# Crystals of space group P-4m2 that contain nitrogen: volume per atom and density

Calculations with PBE in VASP 6.6.1 gave the volume per atom and density shown here for 10 crystals of space group P-4m2 that contain nitrogen. Mean atomic masses are taken from the formulas, not from the calculations.

| crystal | volume per atom (Å³) | mean atomic mass (u) | density (g/cm³) |
|---|---|---|---|
| NbI2N | 24.42 | 90.2 | 6.1 |
| LaLu2N3 | 18.19 | 88.5 | 8.1 |
| GaIn3Sb2N2 | 23.61 | 85.7 | 6.0 |
| In2AsN | 22.09 | 79.6 | 6.0 |
| B2BiN | 12.86 | 61.2 | 7.9 |
| Zn2SnN2 | 15.61 | 55.5 | 5.9 |
| Ga3InN4 | 12.75 | 47.5 | 6.2 |
| Be2GeN2 | 11.05 | 23.7 | 3.6 |
| Al2BN3 | 9.10 | 17.8 | 3.2 |
| B3N | 6.73 | 11.6 | 2.9 |

The volume per atom is largest for NbI2N (24.42 Å³) and smallest for B3N (6.73 Å³). Where the mean atomic mass is higher, the volume per atom is mostly larger as well. The tendency does not hold in every case. Compare LaLu2N3 and GaIn3Sb2N2: the former has the higher mean atomic mass (88.5 u against 85.7 u), but its volume per atom is smaller (18.19 Å³ against 23.61 Å³).

Volumes from PBE tend to be slightly larger than measured ones, so the densities are slightly too low.